Calculated substitution energy, change in volume per atom and distance to the site's neighbours of point defects in crystals that contain oxygen

The table lists the substitution energy, change in volume per atom and distance to the site's neighbours of 12 point defects in crystals that contain oxygen, calculated with PBE in the unnamed code.

```json
[
  {"crystal": "Lu2TaNbO8", "crystal structure": "P2", "defect": "Br-doped, cell of 24 atoms", "substitution energy (eV)": 5.84, "change in volume (%)": 12.5, "mean distance to neighbours (Å)": 2.6053},
  {"crystal": "TiO2", "crystal structure": "C222_1", "defect": "H-doped, cell of 36 atoms", "substitution energy (eV)": 5.35, "change in volume (%)": 0.0, "mean distance to neighbours (Å)": 1.8243},
  {"crystal": "TaNbO5", "crystal structure": "P2_1/m", "defect": "N-doped, cell of 28 atoms", "substitution energy (eV)": 4.69, "change in volume (%)": 0.4, "mean distance to neighbours (Å)": 1.9514},
  {"crystal": "Ba3Ti2TaO9", "crystal structure": "P-3m1", "defect": "N-doped, cell of 30 atoms", "substitution energy (eV)": 3.17, "change in volume (%)": 0.6, "mean distance to neighbours (Å)": 1.9015},
  {"crystal": "CoPdO2", "crystal structure": "R-3m", "defect": "N-doped, cell of 28 atoms", "substitution energy (eV)": 2.33, "change in volume (%)": -0.1, "mean distance to neighbours (Å)": 1.8769},
  {"crystal": "Zr3HfO8", "crystal structure": "Pmm2", "defect": "Y-doped, cell of 48 atoms", "substitution energy (eV)": 2.18, "change in volume (%)": 1.0, "mean distance to neighbours (Å)": 2.2481},
  {"crystal": "Na3VO4", "crystal structure": "I-42m", "defect": "Zr-doped, cell of 32 atoms", "substitution energy (eV)": 1.83, "change in volume (%)": 3.6, "mean distance to neighbours (Å)": 1.9729},
  {"crystal": "Mg3ZnO4", "crystal structure": "P2/m", "defect": "Ga-doped, cell of 32 atoms", "substitution energy (eV)": 1.24, "change in volume (%)": 1.6, "mean distance to neighbours (Å)": 2.1316},
  {"crystal": "CrFeO3", "crystal structure": "R-3", "defect": "Co-doped, cell of 40 atoms", "substitution energy (eV)": 0.84, "change in volume (%)": -0.5, "mean distance to neighbours (Å)": 1.9900},
  {"crystal": "MnAlO3", "crystal structure": "P-1", "defect": "F-doped, cell of 30 atoms", "substitution energy (eV)": -0.33, "change in volume (%)": 1.6, "mean distance to neighbours (Å)": 2.0094},
  {"crystal": "Ca2NbBiO6", "crystal structure": "Amm2", "defect": "Ta-doped, cell of 40 atoms", "substitution energy (eV)": -0.41, "change in volume (%)": 0.1, "mean distance to neighbours (Å)": 1.8622},
  {"crystal": "Ba2HfPbO6", "crystal structure": "P4/mmm", "defect": "F-doped, cell of 40 atoms", "substitution energy (eV)": -1.28, "change in volume (%)": 2.1, "mean distance to neighbours (Å)": 2.3013}
]
```

Between the distance to the site's neighbours and the substitution energy of these crystals there is no clear connection. N-doped TaNbO5 and Zr-doped Na3VO4 are almost alike in distance to the site's neighbours, at 1.9514 Å and 1.9729 Å, while their values of substitution energy, 4.69 eV and 1.83 eV, are well apart. All defects are taken as neutral, with energies for atoms exchanged with the pure elements.